### Crystals of space group R3m: calculated minimum optical phonon frequency and mean nearest-neighbour distance

In this example we consider 14 crystals of space group R3m. For each of them the minimum optical phonon frequency and mean nearest-neighbour distance were calculated at the MACE-MPA-0 level using MACE 0.3.16, and the results are collected in the following table.

| crystal | min. optical phonon at Γ (cm⁻¹) | mean nearest-neighbour distance (Å) |
|---|---|---|
| B2AsN | 256.67 | 1.7106 |
| VCoNiSi3 | 112.94 | 2.3421 |
| NbGe2Sb | 70.65 | 2.6423 |
| CoNiSi2Sb2 | 61.38 | 2.5226 |
| ScGaO3 | 60.67 | 2.0494 |
| Co2Ni2RuSi10 | 55.52 | 2.3297 |
| GaBiSbAs | 42.83 | 2.9025 |
| LiGaTe2 | 40.49 | 2.6262 |
| LaTlSeS | 37.12 | 3.0259 |
| CaTiO3 | 31.00 | 1.9875 |
| TiNbAl2Co8 | 12.65 | 2.4587 |
| Zr2Si3Sn2C3 | −47.46 | 2.1315 |
| Na2Li2SeO | −74.14 | 2.3333 |
| Mg5Zn3Se8 | −77.35 | 2.7201 |

In this table, mean nearest-neighbour distance and minimum optical phonon frequency show no clear relation to each other. Averaged over the 3 crystals that contain selenium, the minimum optical phonon frequency comes to −38.12 cm⁻¹, compared with 63.39 cm⁻¹ for the others. The crystals VCoNiSi3 and Na2Li2SeO agree closely in mean nearest-neighbour distance (2.3421 Å against 2.3333 Å) but differ markedly in minimum optical phonon frequency (112.94 cm⁻¹ against −74.14 cm⁻¹).

In the table of phonon frequencies, a negative value should be read as an imaginary frequency. Such a frequency indicates that the structure is not stable in this form.